# Table of volume per atom, Young's modulus, longitudinal speed of sound and density for a set of crystals that contain indium

The table below lists the volume per atom, Young's modulus, longitudinal speed of sound and density of 11 crystals that contain indium, as calculated with PET-OMat-S in UPET. Whether every one of these crystals can be prepared is not shown by calculations of this kind, and some exist only on paper.

| crystal | structure | volume per atom (Å³) | Young's modulus (GPa) | longitudinal speed of sound (km/s) | density (g/cm³) |
|---|---|---|---|---|---|
| Al5In2N7 | I-4m2 | 12.022 | 235.95 | 8.0 | 4.6 |
| YSc3InN5 | Cmmm | 12.557 | 294.08 | 7.9 | 5.4 |
| InBN2 | I-42d | 9.815 | 295.62 | 7.5 | 6.5 |
| Y2Sc2InN5 | Cm | 13.173 | 261.16 | 7.3 | 5.7 |
| ScAlGa3InN6 | R3 | 12.669 | 195.82 | 6.9 | 5.2 |
| Ga6InN7 | R-3m | 10.238 | 296.03 | 6.9 | 7.3 |
| Al3Ga2InP6 | Cm | 21.731 | 109.96 | 6.4 | 3.3 |
| ScInN2 | I-42d | 15.369 | 121.55 | 6.1 | 5.1 |
| Ga3InAs2N2 | Pm | 18.173 | 104.41 | 4.9 | 5.7 |
| AlIn2As3 | I-4m2 | 27.426 | 73.94 | 4.4 | 4.9 |
| InAgSe2 | Pmn2_1 | 29.337 | 33.40 | 3.3 | 5.4 |

Among all entries, the Young's modulus is highest for Ga6InN7, with 296.03 GPa, and lowest for InAgSe2, with 33.40 GPa. The table shows a tendency for the Young's modulus to decrease as the volume per atom increases, though not without exceptions. This does not hold for YSc3InN5 and Al5In2N7. The volume per atom is 12.557 Å³ for YSc3InN5 and 12.022 Å³ for Al5In2N7, while the Young's modulus is 294.08 GPa and 235.95 GPa, so the Young's modulus of YSc3InN5 is higher. Averaged over the 8 crystals that contain nitrogen, the Young's modulus is 225.58 GPa. For the remaining crystals the mean is 72.43 GPa.